Calculated change in volume per atom and maximum gap near the Fermi level for point defects in crystals that contain copper

This entry holds the change in volume per atom and maximum gap near the Fermi level of 10 point defects in crystals that contain copper, as calculated with PBE in VASP.

```
crystal     crystal structure                      defect  change in volume (%)  max. gap near the Fermi level (eV)
GaInCu2S4                 I-4  Pb-doped, cell of 32 atoms                  5.65                               0.284
AlGaCu2S4                 I-4  Ge-doped, cell of 32 atoms                  1.44                               0.421
Ti2GaCuO6                  R3  Sn-doped, cell of 40 atoms                  2.94                               0.536
CuBr              zinc blende   S-doped, cell of 32 atoms                 -1.26                               0.559
ScGaCu2O4               P-3m1  Cd-doped, cell of 32 atoms                  1.60                               0.791
KZrCuS3                  Cmcm  Zn-doped, cell of 36 atoms                  0.77                               0.817
AlCuTe2                 I-42d  Cd-doped, cell of 32 atoms                  0.93                               0.974
NaTiCu3Se4              P-43m  Mg-doped, cell of 36 atoms                 -1.21                               1.218
LaCuSeO                P4/nmm  As-doped, cell of 32 atoms                  0.23                               1.421
Li5CuSO2               P4/mmm   N-doped, cell of 36 atoms                 -3.07                               1.924
```

There is a tendency for the change in volume per atom to go down as the maximum gap near the Fermi level goes up, with some exceptions. For Cd-doped AlCuTe2 and S-doped CuBr the order is different: Cd-doped AlCuTe2 has the larger maximum gap near the Fermi level (0.974 eV versus 0.559 eV), while its change in volume per atom (0.93 %) is larger than that of S-doped CuBr (-1.26 %). The mean maximum gap near the Fermi level is 0.508 eV for the 4 crystals that contain gallium and 1.152 eV for the rest. Of all entries, N-doped Li5CuSO2 shows the largest maximum gap near the Fermi level (1.924 eV) and Pb-doped GaInCu2S4 the smallest (0.284 eV).